Single layers and their calculated electron affinity and energy above the bulk

For each of 8 single layers, the workflow calculated the electron affinity and energy above the bulk with optB86b-vdW, using VASP. The results are collected in the following table.

| crystal | electron affinity (eV) | energy above the bulk (J/m²) |
|---|---|---|
| SnS2 | 5.4 | 0.33 |
| HfS2 | 5.3 | 0.37 |
| Sc2Te2Se | 5.1 | 0.39 |
| InBiTeSe2 | 5.0 | 0.36 |
| GeBi2Te4 | 4.3 | 0.37 |
| BP | 4.3 | 0.38 |
| SnSe | 3.5 | 0.57 |
| BN | 1.7 | 0.42 |

Looking at the electron affinity column, SnS2 stands at the top with 5.4 eV, whereas BN, at 1.7 eV, has the smallest electron affinity of the table. As a broad tendency, the crystals with a higher energy above the bulk are the ones with a smaller electron affinity, though not in every case. The tendency does not hold for Sc2Te2Se and GeBi2Te4. Here the crystal with the higher energy above the bulk is Sc2Te2Se (0.39 J/m² against 0.37 J/m²), but the electron affinity of Sc2Te2Se (5.1 eV) is larger than that of GeBi2Te4 (4.3 eV).